Survey of volumes per atom in crystals of space group R-3

This table collects the volumes per atom of 10 crystals of space group R-3. The values come from PET-OMAD-S calculations carried out in UPET 0.3.1. The mean atomic mass is not a computed result. It follows from the chemical formula.

```
crystal   mean atomic mass (u)  volume per atom (Å³)
Mg6WSO12                  27.7                10.161
ZnGeO3                    37.2                 9.914
KNbO3                     36.0                15.040
In6WO12                   56.0                12.359
Li8ZrO6                   16.2                 8.813
ZnPdF6                    35.7                12.294
CaZnC2O6                  22.5                10.655
ScNbTe3                  104.1                26.236
ZnSnO3                    46.4                11.412
ZnSiO3                    28.3                 9.009
```

Crystals with a higher mean atomic mass tend to have a larger volume per atom as well. Compare ZnGeO3 and ZnPdF6. The mean atomic mass is higher for ZnGeO3 (37.2 u) than for ZnPdF6 (35.7 u), while the volume per atom is smaller for ZnGeO3 (9.914 Å³) than for ZnPdF6 (12.294 Å³).

At the two ends of the range in volume per atom stand ScNbTe3, with 26.236 Å³, and Li8ZrO6, with 8.813 Å³. Replacing one element by the next member of its group raises the volume per atom at each step: ZnSiO3 9.009 Å³, ZnGeO3 9.914 Å³, ZnSnO3 11.412 Å³.